**Calculated maximum gap near the Fermi level and maximum atomic spin moment for point defects in crystals that contain silicon**

The table lists the maximum gap near the Fermi level and maximum atomic spin moment of 9 point defects in crystals that contain silicon, calculated with PBEsol in SIESTA. The structures are relaxed with r2SCAN first and then used as they are.

```
crystal,crystal structure,defect,max. gap near the Fermi level (eV),max. spin moment of an atom (μB)
SiC,zinc blende,3.7% V,1.23,0.79
HfSiO4,I4_1/amd,"Br-doped, cell of 36 atoms",2.53,0.35
Cs2SiF6,Fm-3m,"Cs vacancy, cell of 35 atoms",7.43,0.05
Sc2Si2O7,C2/m,16.7% Pb,3.16,0.25
Ca2SiO4,I4/mmm,"Sb-doped, cell of 35 atoms",2.53,0.27
SiO2,P4_12_12,25% Fe,2.45,3.15
K6Si2O7,P2_1/c,"K vacancy (site 2 of 3), cell of 29 atoms",3.81,0.15
ScInSi2O7,C2,"Sc interstitial, cell of 34 atoms",2.08,0.41
SiS2,I-42d,"Mn-doped, cell of 24 atoms",0.88,2.81
```

SiO2 with 25% Fe has the largest maximum atomic spin moment in the table, at 3.15 μB, and the Cs vacancy in Cs2SiF6 the smallest, at 0.05 μB. In general, where the maximum gap near the Fermi level is larger, the maximum atomic spin moment is smaller. Compare SiO2 with 25% Fe and SiC with 3.7% V. The maximum gap near the Fermi level of SiO2 with 25% Fe is larger, 2.45 eV against 1.23 eV, yet its maximum atomic spin moment of 3.15 μB is larger than the 0.79 μB of SiC with 3.7% V.